# Results for crystals of two elements: calculated Poisson's ratio, elastic constant C13 and bulk modulus

The 12 crystals of two elements considered here were each calculated with MACE-MPA-0, using MACE, and their Poisson's ratio, elastic constant C13 and bulk modulus are collected in the table.

```
crystal,structure,Poisson's ratio,C13 (GPa),bulk modulus (GPa)
ZrN,NiAs type,0.2483,121,226.48
MoO2,P4_2/mnm,0.3595,183,219.61
V7Ru,I4/mmm,0.3593,150,215.13
Nb8Sn,I4/mmm,0.4010,129,167.54
Cu4Pt,R-3m,0.3306,96,156.87
FeCu,I4_1/amd,0.3355,135,150.15
Si2C,I-4m2,0.2839,112,142.76
CuO,P4_2/mmc,0.4049,110,131.79
CuAg,R-3m,0.3489,68,103.12
PaSb2,P4/nmm,0.2961,43,81.46
Si3Pb,P-4m2,0.3247,47,56.62
Ba2Te3,I4_1md,0.3072,17,27.50
```

MoO2 shows the highest elastic constant C13 in the set, 183 GPa, while the lowest elastic constant C13, 17 GPa, is found for Ba2Te3. On the whole, a higher bulk modulus is accompanied by a higher elastic constant C13. One departure from the trend concerns ZrN and V7Ru. With 226.48 GPa against 215.13 GPa, ZrN has the higher bulk modulus, but its elastic constant C13 (121 GPa) is lower than that of V7Ru (150 GPa).